# Computed substitution energy and distance to the site's neighbours for a set of arsenic-doped crystals

This table collects the calculated substitution energy and distance to the site's neighbours of 14 arsenic-doped crystals. UPET serves for all calculations, which use PET-OMAD-S.

```
crystal   crystal structure                                                               defect  substitution energy (eV)  mean distance to neighbours (Å)
NaAu2           cubic Laves                                           As-doped, cell of 24 atoms                       1.7                           3.2262
InSbTe3                   –                                    As-doped, sheet, cell of 20 atoms                       0.8                           2.9606
WP2                    C2/m                                           As-doped, cell of 36 atoms                       0.6                           2.6740
In2GeTe4                  –                                    As-doped, sheet, cell of 28 atoms                       1.1                           2.6354
PdBi              NiAs type                                           As-doped, cell of 32 atoms                       0.3                           2.6170
SiGe7                    R3                                           As-doped, cell of 32 atoms                       0.0                           2.5056
MoP                 WC type                                           As-doped, cell of 36 atoms                       1.1                           2.4933
SiGe                   P3m1                                           As-doped, cell of 24 atoms                       0.4                           2.4662
Si3Ge                    R3                                           As-doped, cell of 24 atoms                       0.4                           2.4461
SiP                       –                                    As-doped, sheet, cell of 36 atoms                       0.2                           2.3718
ZnS                wurtzite                                           As-doped, cell of 36 atoms                       2.4                           2.3458
Si2GeC                 P3m1                                           As-doped, cell of 36 atoms                      −0.1                           2.3117
TaSi4C5                P3m1                                           As-doped, cell of 40 atoms                       2.6                           2.2113
Si3C                  P-4m2  As-doped, +1.2% biaxial strain in the (001) plane, cell of 32 atoms                       1.2                           2.1303
```

With 3.2262 Å, As-doped NaAu2 reaches the largest distance to the site's neighbours of the set. As-doped Si3C marks the other end with 2.1303 Å. In this set, the substitution energy does not follow the distance to the site's neighbours in any evident way. The 3 crystals that contain carbon have a mean distance to the site's neighbours of 2.2178 Å, and the remaining ones a mean distance to the site's neighbours of 2.6129 Å.